The formation energy, density and mean nearest-neighbour distance of crystals of space group Pmmm

For 16 crystals of space group Pmmm, the formation energy, density and mean nearest-neighbour distance come from calculations with PBEsol in Quantum ESPRESSO 7.5. The table collects them. Unlike the other columns, the mean atomic mass was not calculated. It is taken from the formula.

```
crystal,formation energy (eV/atom),mean atomic mass (u),density (g/cm³),mean nearest-neighbour distance (Å)
Al4CoNi2Cu,-0.5271,43.47,6.08,2.47
Zn2PdPt,-0.5794,108.06,13.02,2.64
TiTaRe2,-0.2743,150.31,16.30,2.68
Ti3VSi2Ge2,-0.4802,49.50,5.68,2.56
Mn3In2Co3N2,-0.1827,59.93,8.96,2.06
NiRu3,0.1337,90.48,11.85,2.55
NiCu3,0.0115,62.33,9.43,2.48
TiTaGe2,-0.2632,93.52,9.81,2.75
Mn3Al2Co3N2,-0.4129,42.36,6.98,1.99
AlCu3,-0.1503,54.41,7.51,2.53
Ti2AlCu,-0.2461,46.57,5.26,2.60
Ta3Mo5,-0.1189,127.82,13.23,2.73
ZrHfTi2O8,-3.2695,41.12,5.96,1.99
Mn3Ga2Co3N2,-0.3297,50.91,8.34,1.99
Al4NiCu2Pt,-0.5153,61.10,7.83,2.54
Co3NiSi8,-0.5591,38.35,5.07,2.29
```

The mean nearest-neighbour distance and the mean atomic mass tend to rise together. A larger mean nearest-neighbour distance usually comes with a higher mean atomic mass. An exception to the trend: Ti2AlCu has a larger mean nearest-neighbour distance than NiCu3 (2.60 Å against 2.48 Å), but a lower mean atomic mass (46.57 u against 62.33 u).